The table below lists the density and band gap of 8 crystals that contain gallium, calculated with PBEsol in Quantum ESPRESSO 7.5.

| crystal | structure | density (g/cm³) | band gap (eV) |
|---|---|---|---|
| GaIn3AsP3 | Amm2 | 4.90 | 0.390 |
| AlGaInSb3 | Cm | 5.23 | 0.287 |
| AlGaSbN | P222_1 | 5.29 | 0.000 |
| VGa2 | P6/mmm | 7.48 | 0.000 |
| Ga3Sb2As | I-4m2 | 5.51 | 0.000 |
| Y2GaInN4 | P4/mmm | 6.68 | 0.000 |
| Ga2Hg | antifluorite | 8.68 | 0.000 |
| AlGa5SbAs5 | P3m1 | 5.09 | 0.000 |

Crystals with a larger band gap tend to have a lower density. AlGaInSb3 and AlGa5SbAs5 run against this tendency. AlGaInSb3 has the larger band gap of the two (0.287 eV and 0.000 eV), while its density is higher (5.23 g/cm³ and 5.09 g/cm³). Of all entries, Ga2Hg shows the highest density and GaIn3AsP3 the lowest, with values of 8.68 g/cm³ and 4.90 g/cm³. Of the crystals in the table, 4 contain antimony. Their mean density is 5.28 g/cm³, against 6.94 g/cm³ for the others.

Calculations such as these cannot establish that every crystal here can be made, and some of the crystals exist only on paper.